Calculated values of mean nearest-neighbour distance and surface energy for films that contain phosphorus

The table lists the mean nearest-neighbour distance and surface energy of 7 films that contain phosphorus, calculated with PET-MAD-S 1.6 in UPET 0.3.1.

| crystal | crystal structure | film | mean nearest-neighbour distance (Å) | surface energy (J/m²) |
|---|---|---|---|---|
| In3As2P(11-20) | P3m1 | 4.3 Å | 2.5467 | 0.513 |
| NaSnP(11-20) | P6_3mc | 3.8 Å | 2.5798 | 0.592 |
| In5As2P3(010) | Cm | 8.6 Å | 2.5482 | 0.650 |
| Al3GaP4(010) | Cm | 7.7 Å | 2.3204 | 0.884 |
| GaP(0001) | R-3m | 19.1 Å | 2.3189 | 1.547 |
| TaNbAsP(100) | Imm2 | 11.8 Å | 2.5032 | 2.498 |
| Nb2BP(11-20) | P6_3/mmc | 6.7 Å | 2.2853 | 2.998 |

The surface energy tended to be lower where the mean nearest-neighbour distance was larger, with some exceptions. An exception was NaSnP(11-20), whose mean nearest-neighbour distance of 2.5798 Å exceeded the 2.5467 Å of In3As2P(11-20), while its surface energy of 0.592 J/m² was higher than the 0.513 J/m² of In3As2P(11-20). Of the crystals in the table, NaSnP(11-20) had the largest mean nearest-neighbour distance (2.5798 Å) and Nb2BP(11-20) the smallest mean nearest-neighbour distance (2.2853 Å).